Phosphorus-doped crystals compared by maximum gap near the Fermi level and maximum atomic spin moment

The table below gathers 7 phosphorus-doped crystals and gives their maximum gap near the Fermi level and maximum atomic spin moment, all calculated with HSE06 in the unnamed code. The geometry of each crystal came from an earlier relaxation with PBEsol, a method other than the one used for the values here.

| crystal | crystal structure | defect | max. gap near the Fermi level (eV) | max. spin moment of an atom (μB) |
|---|---|---|---|---|
| CsRbIn2Te4 | C2 | P-doped, cell of 32 atoms | 1.12 | 0.41 |
| La3FeO6 | R3 | P-doped, cell of 30 atoms | 1.48 | 3.92 |
| HfTiO4 | P2_1/m | P-doped, cell of 48 atoms | 1.86 | 0.41 |
| TiSiGeSnO8 | Imm2 | P-doped, cell of 36 atoms | 2.03 | 0.39 |
| La5YO9 | Cm | P-doped, cell of 30 atoms | 2.39 | 0.48 |
| CdSO4 | Pmn2_1 | P-doped, cell of 24 atoms | 2.60 | 0.34 |
| LuScSi2O7 | C2 | P-doped, cell of 33 atoms | 2.82 | 0.32 |

The maximum atomic spin moment and the maximum gap near the Fermi level tend to pull in opposite directions: where the maximum atomic spin moment is larger, the maximum gap near the Fermi level is usually smaller. The comparison between P-doped La5YO9 and P-doped CsRbIn2Te4 breaks the pattern. The maximum atomic spin moment is 0.48 μB for P-doped La5YO9 and 0.41 μB for P-doped CsRbIn2Te4, but the maximum gap near the Fermi level of P-doped La5YO9, 2.39 eV, is larger than the 1.12 eV found for P-doped CsRbIn2Te4. At one end of the range stands P-doped LuScSi2O7, whose maximum gap near the Fermi level of 2.82 eV is the largest here. At the other end is P-doped CsRbIn2Te4, with 1.12 eV.